### Results for bismuth-doped crystals: distance to the site's neighbours, substitution energy and change in volume per atom

Listed are 8 bismuth-doped crystals with their distance to the site's neighbours, substitution energy and change in volume per atom, as calculated in MACE with MACE-MPA-0.

```json
[
  {"crystal": "CoSn2", "crystal structure": "I4/mcm", "defect": "Bi-doped, cell of 24 atoms", "mean distance to neighbours (Å)": 3.21, "substitution energy (eV)": 0.605, "change in volume (%)": 1.3},
  {"crystal": "ZnSnAs2", "crystal structure": "I-42d", "defect": "Bi-doped, cell of 32 atoms", "mean distance to neighbours (Å)": 2.79, "substitution energy (eV)": 0.782, "change in volume (%)": 1.0},
  {"crystal": "GePbB2O6", "crystal structure": "R-3", "defect": "Bi-doped, cell of 40 atoms", "mean distance to neighbours (Å)": 2.46, "substitution energy (eV)": 1.017, "change in volume (%)": -1.9},
  {"crystal": "Li2ZnSnSe4", "crystal structure": "I-4", "defect": "Bi-doped, cell of 32 atoms", "mean distance to neighbours (Å)": 2.85, "substitution energy (eV)": 1.431, "change in volume (%)": 3.0},
  {"crystal": "TiPtGe", "crystal structure": "half-Heusler", "defect": "Bi-doped, cell of 24 atoms", "mean distance to neighbours (Å)": 2.69, "substitution energy (eV)": 1.531, "change in volume (%)": 2.4},
  {"crystal": "Ge3Sn3N8", "crystal structure": "P-6", "defect": "Bi-doped, cell of 28 atoms", "mean distance to neighbours (Å)": 2.17, "substitution energy (eV)": 2.129, "change in volume (%)": 1.6},
  {"crystal": "TiSi2O6", "crystal structure": "C222", "defect": "Bi-doped, cell of 36 atoms", "mean distance to neighbours (Å)": 2.15, "substitution energy (eV)": 7.351, "change in volume (%)": 2.5},
  {"crystal": "TiNb2N3", "crystal structure": "Cmcm", "defect": "Bi-doped, cell of 24 atoms", "mean distance to neighbours (Å)": 2.38, "substitution energy (eV)": 7.633, "change in volume (%)": 5.2}
]
```

Of the crystals listed, Bi-doped TiNb2N3 had the highest substitution energy, 7.633 eV, and Bi-doped CoSn2 the lowest substitution energy, 0.605 eV. In most pairs of crystals, the one with the larger distance to the site's neighbours had the lower substitution energy. The comparison of Bi-doped Li2ZnSnSe4 with Bi-doped ZnSnAs2 ran the other way. With 2.85 Å against 2.79 Å, Bi-doped Li2ZnSnSe4 had the larger distance to the site's neighbours, yet its substitution energy of 1.431 eV was higher than the 0.782 eV of Bi-doped ZnSnAs2. A similar distance to the site's neighbours (2.17 Å for Bi-doped Ge3Sn3N8, 2.15 Å for Bi-doped TiSi2O6) did not mean a similar substitution energy, which came out as 2.129 eV and 7.351 eV. Only neutral defects were considered. Their energies assume exchange of atoms with the pure elements.